The 13 crystals that contain tungsten in the table come with their formation energy and density of states near the Fermi level. These are PBE results from GPAW 26.7.0. Mean atomic masses were not calculated. They were taken from the formulas.

\begin{tabular}{lrrrr}
\hline
crystal & structure & formation energy (eV/atom) & mean atomic mass (u) & DOS within 0.2 eV of the Fermi level (states/eV per atom) \\
\hline
WPb2 & P6\_422 & 1.06 & 199 & 0.68 \\
RhW & CsCl type & 0.39 & 143 & 1.73 \\
TiTaW & P3m1 & 0.31 & 138 & 1.31 \\
Ta3W & Cmmm & -0.02 & 182 & 1.08 \\
Ni2W & I4/mmm & -0.03 & 100 & 0.63 \\
WAs2 & C2/m & -0.06 & 111 & 0.40 \\
V2WMo & Heusler & -0.09 & 95 & 0.75 \\
FeWB8 & C2/m & -0.11 & 33 & 0.11 \\
NbWC2 & Imm2 & -0.21 & 75 & 0.58 \\
VW2Si4Ge2 & Fmmm & -0.24 & 75 & 0.35 \\
VWSi4 & P4/mmm & -0.38 & 58 & 0.32 \\
TaW2MoN4 & P3m1 & -0.49 & 88 & 0.33 \\
WGeO4 & I-4m2 & -1.69 & 53 & 0.11 \\
\hline
\end{tabular}

Where the mean atomic mass is higher, the density of states near the Fermi level is usually higher too. An example against the trend: WPb2 has a mean atomic mass of 199 u, TiTaW one of 138 u. The density of states near the Fermi level of WPb2 is 0.68 states/eV per atom, which is lower than 1.31 states/eV per atom for TiTaW.